# Results for crystals of space group R3m: effective electron mass and minimum direct gap

This table collects 13 crystals of space group R3m. Their effective electron mass and minimum direct gap were calculated with GPAW at the GLLB-SC level. We started from structures that had been relaxed with rev-vdW-DF2. Unlike the other columns, the mean atomic mass is worked out from the formula alone.

| crystal | electron mass (mₑ) | mean atomic mass (u) | minimum direct gap (eV) |
|---|---|---|---|
| MoS2 | 0.7 | 53.4 | 2.1 |
| SrPbSbI | 0.3 | 135.9 | 2.2 |
| Ge2TeS | 0.3 | 76.2 | 1.0 |
| SrPbAsI | 0.4 | 124.2 | 2.5 |
| GeBiSbTe4 | 0.1 | 130.5 | 0.7 |
| ZnSnTe2 | 0.3 | 109.8 | 0.9 |
| MoSe2 | 0.6 | 84.6 | 1.9 |
| WS2 | 0.6 | 82.7 | 2.3 |
| SiSnP2 | 0.3 | 52.2 | 1.9 |
| MgPbS2 | 0.6 | 73.9 | 3.1 |
| SrSnS3 | 0.3 | 60.5 | 1.0 |
| Ga2BiBr | 0.1 | 107.1 | 1.0 |
| SiPbP2 | 0.4 | 74.3 | 1.6 |

Of all entries, GeBiSbTe4 has the smallest minimum direct gap and MgPbS2 the largest, at 0.7 eV and 3.1 eV respectively. There is a general trend in the table for the minimum direct gap to be larger where the effective electron mass is larger. One exception is SiPbP2. Its effective electron mass is larger than that of SrPbSbI (0.4 mₑ against 0.3 mₑ), yet its minimum direct gap is smaller (1.6 eV against 2.2 eV). The same happens with MoS2 and SrPbAsI. Although MoS2 has a larger effective electron mass than SrPbAsI (0.7 mₑ versus 0.4 mₑ), its minimum direct gap of 2.1 eV is smaller than that of SrPbAsI, which is 2.5 eV. The 3 crystals that contain tellurium have a mean minimum direct gap of 0.9 eV. The others average 2.0 eV.